Crystals that contain nickel compared by elastic constant C12 and transverse speed of sound

We calculated the elastic constant C12 and transverse speed of sound of 13 crystals that contain nickel with PET-OMat-S, using UPET 0.3.1, and list them in the table. The column with the mean atomic mass comes from the formula of each crystal, not from the calculations.

| crystal | structure | C12 (GPa) | transverse speed of sound (km/s) | mean atomic mass (u) |
|---|---|---|---|---|
| Ti2NiMo | P4/mmm | 155 | 2.38 | 62.59 |
| NiW | P4/mmm | 145 | 2.44 | 121.27 |
| Al3NiPtRh | P4mm | 144 | 2.50 | 72.94 |
| CoNiSn | P3m1 | 143 | 1.79 | 78.78 |
| Co6NiPdSi8 | R3 | 143 | 3.70 | 46.46 |
| Al6Ni2PtRh3 | P4mm | 129 | 2.92 | 65.26 |
| Co2Ni2Pd | R-3m | 126 | 3.05 | 68.33 |
| HfCoNiSi2 | I-4m2 | 124 | 3.06 | 70.46 |
| GaNi4Ge3 | Im-3m | 123 | 1.17 | 65.30 |
| In2Ni2Cu | P3m1 | 102 | 1.89 | 82.11 |
| Al2FeNi5 | I4/mmm | 61 | 3.20 | 50.41 |
| MnNi2Cu2 | I4/mmm | 49 | 2.66 | 59.88 |
| LiLaNi | P-62m | 27 | 1.81 | 68.18 |

At 155 GPa, the elastic constant C12 of Ti2NiMo is the highest in the table. At the other end stands LiLaNi, whose elastic constant C12 of 27 GPa is the lowest. Knowing the elastic constant C12 of one of these crystals tells us little about its mean atomic mass. NiW and Co6NiPdSi8 have nearly the same elastic constant C12, 145 GPa and 143 GPa, but clearly different mean atomic masses, 121.27 u and 46.46 u.